# Films with (010) faces, ionisation energy and band gap from calculation

The table lists the ionisation energy and band gap of 8 films with (010) faces, calculated with PBE in SIESTA. The calculations used structures relaxed at the PBEsol level.

```
crystal          crystal structure    film  ionisation energy (eV)  band gap (eV)
Zn2SeS(010)                     Cm   3.9 Å                   5.837            3.2
AlGa4SbAs4(010)                 Cm   4.1 Å                   5.066            1.6
PtI2(010)                   P2_1/c  12.8 Å                   5.437            0.4
TaCrO4(010)                   Cmmm   6.6 Å                   4.949            0.6
YTlBr4(010)                   Cmmm  15.7 Å                   6.279            2.8
YTaO4(010)                    P2/c  10.8 Å                   7.401            4.1
SnSiO4(010)                   Cmmm   6.4 Å                   7.484            1.7
SnS(010)                      Pnma   4.0 Å                   5.055            1.2
```

The band gap of YTaO4(010), 4.1 eV, is the maximum of the set. The minimum, 0.4 eV, belongs to PtI2(010). A larger band gap is mostly accompanied by a higher ionisation energy.

For Zn2SeS(010) and SnSiO4(010) the trend does not hold: Zn2SeS(010) has the larger band gap (3.2 eV, 1.7 eV for SnSiO4(010)), and its ionisation energy of 5.837 eV is lower than the 7.484 eV of SnSiO4(010). A further deviation occurs for SnS(010) and PtI2(010). With band gap values of 1.2 eV and 0.4 eV, SnS(010) has the larger band gap, yet its ionisation energy (5.055 eV) is lower than that of PtI2(010) (5.437 eV).